Calculated here with PBEsol in CP2K: density of states near the Fermi level and Fermi velocity of 16 crystals of space group Pmm2, one row per crystal. The mean atomic mass follows from the formula alone and is not an output of the runs.

```
crystal  DOS within 0.2 eV of the Fermi level (states/eV per atom)  mean Fermi velocity (×10⁵ m/s)  mean atomic mass (u)
TiTaSi2                                                      0.545                            5.04                    71
IrMo3                                                        1.023                            3.66                   120
Ru2AsTe                                                      0.534                            3.40                   101
Ru2AsSe                                                      0.645                            3.05                    89
AgAu3                                                        0.312                           10.92                   175
NbMoN2                                                       0.384                            4.68                    54
Cu2AgIr                                                      0.776                            3.64                   107
Au3Pd                                                        0.353                            8.54                   174
TiMoSi2                                                      0.462                            5.13                    50
AuPd3                                                        1.727                            2.15                   129
ZnCd2Pd                                                      0.313                            9.47                    99
Ru2AsS                                                       0.550                            3.48                    77
TaNbCN                                                       0.522                            3.84                    75
TaWC2                                                        0.611                            3.72                    97
Cu2AgPt                                                      0.373                            6.37                   108
Fe2NiPt                                                      0.870                            3.03                    91
```

Crystals with a higher density of states near the Fermi level tend to have a lower Fermi velocity, though not in every case. Not every pair follows the tendency. The density of states near the Fermi level of IrMo3 is higher than that of Ru2AsTe (1.023 states/eV per atom versus 0.534 states/eV per atom), while its Fermi velocity of 3.66 ×10⁵ m/s is higher than the 3.40 ×10⁵ m/s of Ru2AsTe. Also off the trend are TiTaSi2 and TaNbCN. The density of states near the Fermi level of TiTaSi2 is higher (0.545 states/eV per atom against 0.522 states/eV per atom), while its Fermi velocity is higher than that of TaNbCN (5.04 ×10⁵ m/s against 3.84 ×10⁵ m/s).